The table below gives the effective electron mass, volume per atom and effective hole mass of 12 crystals that contain magnesium. All values come from r2SCAN calculations carried out in VASP.

```
crystal	electron mass (mₑ)	volume per atom (Å³)	hole mass (mₑ)
Mg2SnF6 (P-62m)	0.61	13.487	3.0
SrMgZrSnO6 (I-4)	0.39	12.702	1.4
Na3YMgSe4 (P-43m)	0.61	28.534	1.3
MgO (wurtzite)	0.36	11.734	1.1
MgMnTeSe (Pmm2)	0.48	28.892	0.9
Mg4SeO3 (Pm-3m)	0.29	12.476	0.7
MgZnCd2O4 (Amm2)	0.20	14.656	0.6
MgCd3O4 (Pm)	0.17	15.201	0.5
MgCd2HgS4 (Cm)	0.17	24.890	0.5
Mg3Zn5Se8 (Pm)	0.16	24.038	0.4
MgCd5Se3S3 (P3m1)	0.15	26.713	0.4
MgAg2SnSe4 (I-4)	0.12	27.358	0.3
```

The 4 crystals that contain cadmium have a mean effective electron mass of 0.17 mₑ, the others one of 0.38 mₑ. The effective hole mass and the effective electron mass largely move together: where the effective hole mass is larger, the effective electron mass is usually larger too. One exception concerns SrMgZrSnO6 and Na3YMgSe4: SrMgZrSnO6 has the larger effective hole mass, 1.4 mₑ compared with 1.3 mₑ, but its effective electron mass, 0.39 mₑ, is smaller than the 0.61 mₑ of Na3YMgSe4.